**Comparing ionisation energy and surface energy across films that contain lead**

To get a feel for how such data can be read, we start from a table of 14 films that contain lead. Their ionisation energy and surface energy were calculated with PBE in Quantum ESPRESSO 7.5.

| crystal | crystal structure | film | ionisation energy (eV) | surface energy (J/m²) |
|---|---|---|---|---|
| Pb5Te2Se3(100) | C2/m | 12.9 Å | 4.68 | 0.329 |
| SnPbTeS(11-20) | R3m | 4.4 Å | 4.72 | 0.131 |
| Pb4SeS3(10-10) | R-3m | 6.2 Å | 4.62 | 0.371 |
| Cs2PbCl6(110) | Fm-3m | 15.3 Å | 7.29 | 0.073 |
| Pb3Te2S(10-10) | P-3m1 | 3.9 Å | 4.12 | 0.433 |
| CdPb2As2(100) | Cmc2_1 | 6.7 Å | 4.07 | 0.398 |
| SnPb4Se5(11-20) | R-3m | 6.6 Å | 4.05 | 0.451 |
| Pb5SeS4(100) | Immm | 8.6 Å | 4.68 | 0.221 |
| SrCa2MgPb2(100) | Pmn2_1 | 5.1 Å | 2.50 | 0.459 |
| SnPbTeSe(11-20) | R3m | 8.9 Å | 4.65 | 0.204 |
| Si3Pb2C5(100) | C2 | 15.0 Å | 4.03 | 1.329 |
| Pb5Te4Se(100) | C2/m | 6.6 Å | 4.57 | 0.361 |
| CaAl2SiPb(11-20) | P3m1 | 6.5 Å | 3.92 | 0.586 |
| PbSe(110) | rock salt | 17.6 Å | 4.66 | 0.308 |

There is a clear inverse trend between the ionisation energy and the surface energy. On the whole, the crystals with a higher ionisation energy show a lower surface energy. Not every pair follows the trend, however. Pb5Te2Se3(100) has a higher ionisation energy than SnPbTeSe(11-20), with 4.68 eV compared with 4.65 eV, but its surface energy of 0.329 J/m² is higher than the 0.204 J/m² of SnPbTeSe(11-20). If we sort the table by ionisation energy, Cs2PbCl6(110) comes out on top with 7.29 eV, and SrCa2MgPb2(100) sits at the bottom with 2.50 eV. The ionisation energy of SnPb4Se5(11-20) (4.05 eV) is almost equal to that of Si3Pb2C5(100) (4.03 eV), and yet their values of surface energy are clearly apart: 0.451 J/m² for SnPb4Se5(11-20) and 1.329 J/m² for Si3Pb2C5(100).